## Calculated maximum shift of a host atom and density of states near the Fermi level of point defects in crystals that contain cobalt

We calculated the maximum shift of a host atom and density of states near the Fermi level of 17 point defects in crystals that contain cobalt with PBE, using VASP 6.6.1, and collected the results in the table below.

| crystal | crystal structure | defect | max. shift of a host atom (Å) | DOS within 0.4 eV of the Fermi level (states/eV per atom) |
|---|---|---|---|---|
| Fe2Co3 | I4/mmm | Co vacancy (14-fold site), cell of 24 atoms | 0.071 | 0.77 |
| Co2Ir | Immm | Co vacancy, +4.5% biaxial strain in the (010) plane, cell of 23 atoms | 0.135 | 1.59 |
| CaCo2As2 | I4/mmm | Ca vacancy, cell of 24 atoms | 0.047 | 0.67 |
| CoNi3Si8 | Pm-3m | Co-on-Ni antisite, cell of 24 atoms | 0.028 | 0.20 |
| Fe2Co3Pt3 | P-4m2 | Fe-on-Co antisite (next to 4 Co, 4 Fe and 4 Pt), cell of 32 atoms | 0.046 | 0.93 |
| CoNiSi4 | R-3m | Si vacancy (4-fold site), cell of 23 atoms | 0.071 | 0.33 |
| Ti3Co3Si2Ge | P-62m | Ge-on-Si antisite, cell of 27 atoms | 0.058 | 0.75 |
| CoSi2 | I4/mmm | Co interstitial, −1.2% biaxial strain in the (001) plane, cell of 25 atoms | 0.095 | 0.35 |
| Zr4CoAu | I422 | Co-on-Au antisite, cell of 24 atoms | 0.138 | 1.34 |
| Al2Co | CdI2 type | Co-on-Al antisite, cell of 27 atoms | 0.117 | 0.73 |
| NbAlCo2 | P4/mmm | Al-on-Co antisite, cell of 32 atoms | 0.127 | 0.72 |
| HfCo2Si2 | I4/mmm | Si vacancy, −1.5% biaxial strain in the (001) plane, cell of 24 atoms | 0.197 | 0.71 |
| CoSn2 | I4/mcm | Sn interstitial, cell of 25 atoms | 1.548 | 0.51 |
| CoCu2SiS4 | I-42m | Si vacancy, cell of 31 atoms | 0.152 | 0.55 |
| CoNi2RuSi8 | P4/mmm | Co interstitial, cell of 25 atoms | 0.092 | 0.31 |
| Co9S8 | Fm-3m | Co-on-S antisite (4-fold site), cell of 34 atoms | 0.087 | 0.54 |
| Co3NiSi8 | Cmmm | Si-on-Co antisite (site 2 of 2), cell of 24 atoms | 0.128 | 0.25 |

The density of states near the Fermi level does not follow the maximum shift of a host atom in any clear way. The maximum shift of a host atom is largest for the Sn interstitial in CoSn2 (1.548 Å) and smallest for the Co-on-Ni antisite in CoNi3Si8 (0.028 Å).